The table lists elastic constant C33, elastic constant C44 and minimum direct gap for 8 crystals of space group I4/mmm, calculated with PBEsol in Quantum ESPRESSO.

```
crystal    C33 (GPa)  C44 (GPa)  minimum direct gap (eV)
K2MgH4          46.2       15.2                     3.73
Rb2MgF4         74.1       14.9                     6.55
Sr4Sb2O         79.9       25.6                     1.02
AlO            205.2       44.7                     3.21
Sc3InN4        361.6      151.3                     0.63
Sc2AlInN4      368.0      161.5                     0.85
Sc3GaN4        376.9      161.2                     0.46
Sc3AlN4        431.8      180.8                     0.27
```

Where the elastic constant C44 is higher, the elastic constant C33 is mostly higher as well. Against the trend, K2MgH4, although its elastic constant C44 (15.2 GPa) is higher than that of Rb2MgF4 (14.9 GPa), has an elastic constant C33 of 46.2 GPa, which is lower than the 74.1 GPa of Rb2MgF4. The series Sc3AlN4 431.8 GPa, Sc3GaN4 376.9 GPa, Sc3InN4 361.6 GPa shows the elastic constant C33 falling at each step as the varied element moves down its group.